# Volume per atom and density of states near the Fermi level of crystals that contain sulfur

For 8 crystals that contain sulfur I computed volume per atom and density of states near the Fermi level at the PBEsol level in GPAW 26.7.0. The table gives the values.

| crystal | volume per atom (Å³) | DOS within 0.2 eV of the Fermi level (states/eV per atom) |
|---|---|---|
| BaCd2S3 (Cmmm) | 27.0 | 0.1 |
| ScBi2S4I (P4/mmm) | 32.5 | 0.2 |
| NbAu3Te2S2 (Cmm2) | 25.1 | 0.3 |
| Ga2TeS (P4/mmm) | 21.2 | 0.3 |
| Y4PS3 (Pm-3m) | 20.7 | 0.3 |
| Ga3Pb2S2 (R-3m) | 21.8 | 0.6 |
| VCrS4 (Cmmm) | 16.6 | 0.7 |
| VPbS3 (cubic perovskite) | 19.5 | 0.7 |

As a rule, the density of states near the Fermi level is lower where the volume per atom is larger, though not in every case. An exception is Ga3Pb2S2: its volume per atom (21.8 Å³) is larger than that of Y4PS3 (20.7 Å³), yet its density of states near the Fermi level (0.6 states/eV per atom) is higher than that of Y4PS3 (0.3 states/eV per atom). Of all the crystals, ScBi2S4I has the largest volume per atom, at 32.5 Å³, and VCrS4 has the smallest, at 16.6 Å³.